# Change in volume per atom and distance to the site's neighbours for point defects in crystals that contain silicon

For 18 point defects in crystals that contain silicon, the table lists change in volume per atom and distance to the site's neighbours as calculated at the PBE level in Quantum ESPRESSO.

| crystal | crystal structure | defect | change in volume (%) | mean distance to neighbours (Å) |
|---|---|---|---|---|
| Si3Ge4Pb | Pm | 16.7% Bi | 5.32 | 2.81 |
| PdPtSi | half-Heusler | As-doped, cell of 24 atoms | 1.39 | 2.55 |
| BaNaLi4Si2 | Pmm2 | 25% Ga | -2.78 | 2.70 |
| SiGe7 | P-43m | P-doped, cell of 32 atoms | 0.49 | 2.46 |
| PtIrSi2 | P2_1/m | 25% Ga | 1.93 | 2.56 |
| ZrHfSi2O8 | I-4 | Ge-doped, cell of 24 atoms | 1.65 | 1.77 |
| HfSiC2 | P3m1 | 25% Ga | 2.31 | 2.04 |
| Al6SiGe | P-6m2 | 25% Zn | -0.70 | 2.84 |
| SiC | P6_3mc | 4.17% N | -0.44 | 1.93 |
| Si4Sn3 | R3m | 16.7% Al | -3.08 | 2.49 |
| CoNi2Si6 | P-3m1 | 25% Cu | 2.12 | 2.41 |
| TaSiC2 | P3m1 | In-doped, +1.5% biaxial strain in the (0001) plane, cell of 32 atoms | 0.62 | 2.21 |
| RhSi | P2_13 | Sb-doped, cell of 32 atoms | 2.37 | 2.64 |
| Si2GeSnO8 | Pmmm | Bi-doped, cell of 48 atoms | 2.33 | 2.13 |
| Si6GeC | P3m1 | P-doped, cell of 32 atoms | -0.85 | 2.31 |
| Si5Ge6Sn | P3m1 | 16.7% C | -8.68 | 2.20 |
| CoMoSi | half-Heusler | 12.5% Al | 0.56 | 2.47 |
| Si5Ge7N16 | P1 | O-doped, cell of 28 atoms | 1.73 | 1.93 |

In this set, knowing the change in volume per atom of a crystal tells little about its distance to the site's neighbours. The distance to the site's neighbours is largest for Al6SiGe with 25% Zn and smallest for Ge-doped ZrHfSi2O8.